Change in volume per atom, distance to the site's neighbours and maximum gap near the Fermi level, calculated with GFN1-xTB in tblite 0.8.0, for 11 point defects in crystals that contain nitrogen. Values are below.

```
crystal   crystal structure                                           defect  change in volume (%)  mean distance to neighbours (Å)  max. gap near the Fermi level (eV)
B6PN5                  P31m                                          16.7% C                -1.988                           1.6226                                 5.6
GaB4P2N3                R3m                       Al-doped, cell of 40 atoms                -0.398                           1.8811                                 0.8
Si2GeN4                  Cc                       Ga-doped, cell of 28 atoms                 0.997                           1.9655                                 3.5
Si5SnN8                  Pm                       Ge-doped, cell of 28 atoms                 1.366                           1.9320                                 1.7
Si3N4                P6_3/m                        O-doped, cell of 28 atoms                 1.900                           1.8905                                 4.1
Si5GeN8                 I-4                       Ga-doped, cell of 28 atoms                 2.064                           1.9800                                 3.5
SiN2                   Pa-3                       Tl-doped, cell of 48 atoms                 2.912                           2.1423                                 6.3
AlB5N6                   Cm                        P-doped, cell of 48 atoms                 3.460                           1.8610                                 3.2
B2PN                    R3m                       Ga-doped, cell of 52 atoms                 3.826                           1.8559                                 0.7
BN                    I-4m2  6.25% Si, −2% biaxial strain in the (001) plane                 4.313                           1.7741                                 6.6
B3PN2                    Cm                       Si-doped, cell of 36 atoms                 6.245                           1.7329                                 0.4
```

No clear link between maximum gap near the Fermi level and distance to the site's neighbours in this table. For maximum gap near the Fermi level, BN with 6.25% Si is at the top with 6.6 eV and Si-doped B3PN2 at the bottom with 0.4 eV. Mean maximum gap near the Fermi level for the 4 crystals that contain phosphorus: 1.9 eV. For the rest: 4.1 eV.